This table contains mean nearest-neighbour distance and density of 17 crystals that contain oxygen. The values come from optPBE-vdW calculations run in VASP.

| crystal | structure | mean nearest-neighbour distance (Å) | density (g/cm³) |
|---|---|---|---|
| H9C14NO | P2_1/c | 1.16 | 1.429 |
| H3C8NOF2 | P2_1/c | 1.24 | 1.791 |
| BeO | P4_2/mnm | 1.63 | 2.829 |
| AlCuO2 | R-3m | 1.90 | 4.933 |
| YCO | C2/m | 1.92 | 4.483 |
| LuCuO2 | R-3m | 1.95 | 7.475 |
| YCuO2 | R-3m | 1.96 | 4.866 |
| ZrO2 | C2/m | 2.02 | 4.492 |
| TaBiO4 | P2/c | 2.03 | 9.095 |
| LaCO | C2/m | 2.03 | 5.285 |
| LaGaAu2O4 | C2/m | 2.05 | 8.539 |
| HfO2 | Pca2_1 | 2.07 | 10.302 |
| HfCdO3 | I4/mcm | 2.15 | 8.585 |
| LiTaO3 | cubic perovskite | 2.15 | 6.274 |
| SrCrO2 | P4/mmm | 2.16 | 5.175 |
| BaSnO3 | cubic perovskite | 2.27 | 6.894 |
| HgO | CsCl type | 2.63 | 12.816 |

Mean nearest-neighbour distance and density tend to move together here. Crystals with a larger mean nearest-neighbour distance mostly show a higher density. SrCrO2 and TaBiO4 do not follow this tendency. SrCrO2 has the larger mean nearest-neighbour distance (2.16 Å against 2.03 Å), but its density is lower (5.175 g/cm³ against 9.095 g/cm³). The mean nearest-neighbour distance ranges from 1.16 Å for H9C14NO to 2.63 Å for HgO.